Listed below are 9 point defects in crystals that contain selenium with their maximum shift of a host atom and defect formation energy. All values were computed with PET-OMat-S+D3(BJ) using UPET.

| crystal | crystal structure | defect | max. shift of a host atom (Å) | defect formation energy (eV) |
|---|---|---|---|---|
| Ga3InSe3S | P3m1 | Ga-on-In antisite, cell of 32 atoms | 0.199 | −0.31 |
| WMoSe2S2 | P3m1 | Mo vacancy (next to 6 Se), cell of 35 atoms | 0.089 | 4.67 |
| BiSbTe2Se | P1 | Se vacancy (next to 2 Bi and 1 Sb), cell of 29 atoms | 0.236 | 1.68 |
| TiSnSeS3 | P3m1 | S vacancy (site 3 of 3), cell of 23 atoms | 0.297 | 2.40 |
| Bi4Te3Se3 | R3m | Se-on-Bi antisite (site 1 of 4), cell of 30 atoms | 0.244 | 1.86 |
| InCuGeSe4 | I-4 | Cu-on-In antisite, cell of 35 atoms | 0.234 | 1.60 |
| Mg2SeS | P-4m2 | Mg vacancy, cell of 31 atoms | 0.721 | 5.30 |
| Ga2TeSe | P-6m2 | Ga-on-Se antisite, cell of 32 atoms | 0.125 | 2.46 |
| Sn2SeS3 | P3m1 | Sn interstitial, cell of 25 atoms | 0.379 | 0.28 |

No crystal in the table exceeds the Mg vacancy in Mg2SeS in maximum shift of a host atom (0.721 Å), and none falls below the Mo vacancy in WMoSe2S2 (0.089 Å). Sorting by defect formation energy does not bring the values of maximum shift of a host atom into any recognizable order.

The defects are neutral. Their energies refer to atoms exchanged with the pure elements.